## Calculated defect formation energy and density of states near the Fermi level of point defects in crystals that contain silicon

Listed here are 14 point defects in crystals that contain silicon with their defect formation energy and density of states near the Fermi level. All values were calculated with PBE in VASP 6.6.1.

| crystal | crystal structure | defect | defect formation energy (eV) | DOS within 0.4 eV of the Fermi level (states/eV per atom) |
|---|---|---|---|---|
| HgSiSeC | – | Se-on-Si antisite, sheet, cell of 36 atoms | -1.139 | 0.246 |
| ZrTi3Si8 | C222 | Si vacancy (site 1 of 3), cell of 23 atoms | 2.491 | 0.521 |
| Ti2CoNiSi8 | Cmmm | Si-on-Ti antisite, cell of 24 atoms | 3.525 | 0.424 |
| ZrSi2 | Fddd | N interstitial, cell of 37 atoms | 0.166 | 0.324 |
| Si4Ge3C | P-43m | Si-on-Ge antisite, cell of 32 atoms | -0.105 | 0.092 |
| Na2Al2SiGe | P4mm | Na vacancy (next to 4 Al, 1 Ge, 4 Na and 4 Si), cell of 23 atoms | 0.847 | 0.177 |
| W3Si4Ge2 | Fmm2 | Si vacancy (next to 2 Ge, 3 Si and 5 W), cell of 26 atoms | 2.117 | 0.349 |
| NbReSi | P-62m | Si vacancy (6-fold site), cell of 26 atoms | 1.441 | 0.408 |
| PdRuSi4 | R-3m | Pd interstitial, cell of 25 atoms | -0.310 | 0.301 |
| Ni4Si3Ge | Pm | Si vacancy (next to 6 Ni and 2 Si), cell of 31 atoms | 1.912 | 0.329 |
| Hf5Si3 | P6_3/mcm | Hf vacancy (15-fold site), cell of 31 atoms | 2.391 | 0.518 |
| YNbSi4 | Amm2 | Si-on-Nb antisite, cell of 30 atoms | 3.396 | 0.310 |
| HfSi | Pnma | B interstitial, cell of 33 atoms | 1.705 | 0.326 |
| TaW2MoSi8 | P2/m | B interstitial, cell of 25 atoms | 1.502 | 0.198 |

Among these crystals, the highest defect formation energy belongs to the Si-on-Ti antisite in Ti2CoNiSi8, at 3.525 eV, and the lowest to the Se-on-Si antisite in HgSiSeC, at -1.139 eV. In general, a higher defect formation energy goes with a higher density of states near the Fermi level in this table, though not in every case. This does not hold for the Si-on-Nb antisite in YNbSi4 and the Si vacancy in NbReSi. The defect formation energy of the Si-on-Nb antisite in YNbSi4 is higher (3.396 eV against 1.441 eV), while its density of states near the Fermi level is lower (0.310 states/eV per atom against 0.408 states/eV per atom).